## Computed substitution energy and distance to the site's neighbours across phosphorus-doped crystals

The following table gathers 8 phosphorus-doped crystals, together with their substitution energy and distance to the site's neighbours as calculated at the PBEsol level in the unnamed plane-wave code.

| crystal | crystal structure | defect | substitution energy (eV) | mean distance to neighbours (Å) |
|---|---|---|---|---|
| NiCN2 | Cmcm | P-doped, cell of 32 atoms | 1.3 | 1.631 |
| Zr2TaSiC4 | P3m1 | P-doped, cell of 32 atoms | 1.3 | 1.930 |
| OsS2 | Pa-3 | P-doped, cell of 48 atoms | 0.8 | 2.314 |
| GaTe | rock salt | P-doped, cell of 32 atoms | 0.5 | 2.618 |
| Si3Ge4 | Imm2 | P-doped, cell of 28 atoms | 0.4 | 2.411 |
| Si2Ge2SnC | P3m1 | P-doped, −2% biaxial strain in the (0001) plane, cell of 24 atoms | 0.0 | 2.292 |
| GaIn3As4 | R3m | P-doped, cell of 32 atoms | -0.1 | 2.508 |
| NbMo3As4 | Pm | P-doped, −1% biaxial strain in the (001) plane, cell of 32 atoms | -0.7 | 2.623 |

As a rule, though not without exceptions, the crystals whose substitution energy is higher are those whose distance to the site's neighbours is smaller. Not every pair follows the trend. Compare P-doped GaTe and P-doped Si2Ge2SnC: the substitution energy is 0.5 eV for P-doped GaTe and 0.0 eV for P-doped Si2Ge2SnC, while the distance to the site's neighbours is 2.618 Å and 2.292 Å, so here the distance to the site's neighbours is larger for the crystal whose substitution energy is higher. A mean distance to the site's neighbours of 1.951 Å is found for the 3 crystals that contain carbon, against 2.495 Å for all the others.

All defects here are neutral, and their energies refer to atoms exchanged with the pure elements.